**Calculated mean nearest-neighbour distance, elastic constant C44 and bulk modulus of crystals that contain sulfur**

The following table gives the mean nearest-neighbour distance, elastic constant C44 and bulk modulus of 14 crystals that contain sulfur. Every value in it was calculated with Stillinger-Weber in LAMMPS 22 Jul 2025.

```
crystal       structure  mean nearest-neighbour distance (Å)  C44 (GPa)  bulk modulus (GPa)
CdZnS2              R3m                               2.3856      32.27               79.17
Hg5Se2S3            R3m                               2.5592      19.63               61.20
Cd4HgS5            P3m1                               2.5274      34.49               62.50
Zn5Te3S2            R3m                               2.4740      26.65               88.38
ZnHgS2              R3m                               2.3874      23.26               86.79
Hg8Se3S5           P3m1                               2.5527      19.80               61.62
Zn2Hg2TeSe2S       P3m1                               2.5098      22.24               67.28
Zn4TeSe2S           I-4                               2.4364      38.85               75.86
Cd6TeSeS4            R3                               2.5573      32.07               56.32
Zn6CdHgS8          P3m1                               2.3624      24.23               82.25
Hg5SeS4             R3m                               2.5436      20.71               64.75
Zn2Cd3SeS4          R3m                               2.4479      33.57               71.75
Zn2HgTe2S          P3m1                               2.5610      20.52               67.52
Zn2Hg2TeSe2S        R3m                               2.5098      22.25               67.28
```

As a rough rule, the higher the bulk modulus, the smaller the mean nearest-neighbour distance, with some exceptions. I would point to Zn2HgTe2S and Cd4HgS5 as a case that goes against this. Although Zn2HgTe2S has the higher bulk modulus (67.52 GPa, compared with 62.50 GPa), its mean nearest-neighbour distance (2.5610 Å) is larger than that of Cd4HgS5 (2.5274 Å). The bulk modulus ranges from 56.32 GPa for Cd6TeSeS4 up to 88.38 GPa for Zn5Te3S2. If I average the bulk modulus over the 9 crystals that contain zinc, I get 76.25 GPa. For the rest the mean is 61.28 GPa.